**Crystals of two elements: Fermi velocities**

Calculations with PBEsol+SOC in FLEUR gave the Fermi velocities of the 11 crystals of two elements listed here. All structures used here had been relaxed beforehand with PBE. Unlike the other columns, the mean atomic mass was obtained from the formula alone.

| crystal | mean atomic mass (u) | mean Fermi velocity (×10⁵ m/s) |
|---|---|---|
| Al2Ga (CdI2 type) | 41.2 | 14.349 |
| SrSi (Cmcm) | 57.9 | 3.819 |
| TiZn3 (Cu3Au type) | 61.0 | 3.475 |
| InN (WC type) | 64.4 | 4.111 |
| Zr3Al (Cu3Au type) | 75.2 | 3.227 |
| TiPd3 (Cu3Au type) | 91.8 | 2.376 |
| YTe (rock salt) | 108.3 | 7.719 |
| RhSn (NiAs type) | 110.8 | 7.680 |
| LaPd3 (Cu3Au type) | 114.5 | 7.214 |
| RhBi (NiAs type) | 155.9 | 5.378 |
| LaAu3 (Fm-3m) | 182.5 | 6.879 |

Comparing Fermi velocity with mean atomic mass for these crystals gave no clear tendency in either direction.